## Sheets that contain sulfur: band gap and electron affinity

We calculated the band gap and electron affinity of 12 sheets that contain sulfur with PBE, using the unnamed code, and collected the results in the table below.

```
crystal      band gap (eV)  electron affinity (eV)
TiSn3SeS7              0.5                     5.9
ZrSn3SeS7              0.6                     5.9
HfSn3SeS7              0.7                     5.8
Hf4PtSe2S8             1.0                     4.9
Zr2PtSe3S3             0.7                     4.9
MgSbS3                 1.5                     4.9
Bi2Sb2Te3S3            0.7                     4.8
As2S3                  1.0                     4.6
BaBiS2F                1.0                     4.5
Bi2S3                  1.4                     4.5
MgSnP2S6               1.9                     3.9
PbSO3                  3.5                     2.2
```

Averaged over the 5 crystals that contain selenium, the electron affinity is 5.5 eV. For the others it is 4.2 eV. Where the band gap is larger, the electron affinity is usually smaller. Compare MgSbS3 and As2S3. The band gap is 1.5 eV for MgSbS3 and 1.0 eV for As2S3, so MgSbS3 has the larger band gap. Still, its electron affinity of 4.9 eV is larger than the 4.6 eV of As2S3. Another exception is Hf4PtSe2S8 compared with Bi2Sb2Te3S3. Its band gap is larger, 1.0 eV against 0.7 eV. Its electron affinity, at 4.9 eV, is nonetheless larger than that of Bi2Sb2Te3S3, at 4.8 eV.